This exercise uses calculated data for 13 crystals of two elements. The table gives net spin moment per atom and Fermi velocity, obtained with WC in FLEUR. All crystal structures had been optimized with PBE before the calculations. The mean atomic masses require no calculation. They are taken from the formulas.

\begin{tabular}{lrrr}
\hline
crystal & net moment per atom (μB) & mean Fermi velocity (×10⁵ m/s) & mean atomic mass (u) \\
\hline
MnAl (P4/mmm) & 1.2 & 4.6 & 41 \\
FeS (P4/nmm) & 0.7 & 2.8 & 44 \\
MnNi (R-3m) & 0.0 & 2.6 & 57 \\
FeNi (R-3m) & 1.6 & 3.4 & 57 \\
FeNi (P4/nmm) & 1.5 & 3.0 & 57 \\
FeNi3 (P-6m2) & 1.1 & 2.5 & 58 \\
CoCu2 (I4/mmm) & 0.5 & 3.5 & 62 \\
HoB2 (P6/mmm) & 1.3 & 0.5 & 62 \\
CoRu (Cmmm) & 1.2 & 3.3 & 80 \\
NdO (zinc blende) & 2.0 & 0.2 & 80 \\
CoRh (WC type) & 1.2 & 3.4 & 81 \\
Ni2Pt (I4/mmm) & 0.5 & 2.8 & 104 \\
HfCo (CsCl type) & 0.4 & 3.5 & 119 \\
\hline
\end{tabular}

The net spin moment per atom ranges from 0.0 μB for MnNi to 2.0 μB for NdO. So NdO has the largest value, and MnNi has the smallest. Does the Fermi velocity follow the net spin moment per atom? For these crystals, no clear pattern emerges.